# Band gaps for a set of crystals that contain strontium

The following 6 crystals that contain strontium are listed with their band gaps, as calculated with DD-RSH-CAM in the program VASP. The geometries come from an earlier relaxation with PBEsol. The column for mean atomic mass is derived from the formula rather than from the calculations.

\begin{tabular}{lrrr}
\hline
crystal & structure & band gap (eV) & mean atomic mass (u) \\
\hline
SrSnO3 & R-3c & 4.90 & 50.9 \\
Sr2ScBiO6 & R-3 & 5.01 & 52.5 \\
SrZrO3 & R3c & 6.71 & 45.4 \\
SrHfO3 & R-3c & 7.09 & 62.8 \\
SrTiO3 & R3c & 4.72 & 36.7 \\
Sr3ZrTi2O9 & P-3m1 & 4.77 & 39.6 \\
\hline
\end{tabular}

Of the crystals in the table, SrHfO3 has the largest band gap at 7.09 eV, and SrTiO3 has the smallest, at 4.72 eV. There is a tendency for a higher mean atomic mass to go with a larger band gap. One counterexample is SrSnO3, whose mean atomic mass of 50.9 u is higher than that of SrZrO3 (45.4 u), although its band gap, 4.90 eV, is smaller than the 6.71 eV of SrZrO3.